**Computed volume per atom, minimum optical phonon frequency and band gap of crystals that contain hydrogen**

Here you find 9 crystals that contain hydrogen. For each of them, the volume per atom, minimum optical phonon frequency and band gap were calculated with r2SCAN in VASP, and the table shows the results.

| crystal | structure | volume per atom (Å³) | min. optical phonon at Γ (cm⁻¹) | band gap (eV) |
|---|---|---|---|---|
| AlH2F | P4/mmm | 10.23 | 241.57 | 3.089 |
| CaGaSnH | P3m1 | 20.31 | 126.32 | 0.505 |
| BaH2 | Pnma | 18.43 | 58.82 | 3.283 |
| KCuH3 | cubic perovskite | 10.06 | 193.77 | 0.000 |
| ScH2F | P4/mmm | 15.14 | -125.10 | 2.675 |
| SmH2 | fluorite | 14.18 | 777.15 | 0.000 |
| Rb2CaH4 | I4/mmm | 21.23 | 59.16 | 3.775 |
| HfWH2O6 | R-3 | 9.02 | -1528.09 | 2.500 |
| La2H2C | I-4m2 | 26.33 | -148.80 | 0.000 |

For these crystals, knowing the band gap tells you little about the volume per atom.

By convention, the table gives imaginary phonon frequencies as negative values. If such a value occurs, the structure is not stable in this form.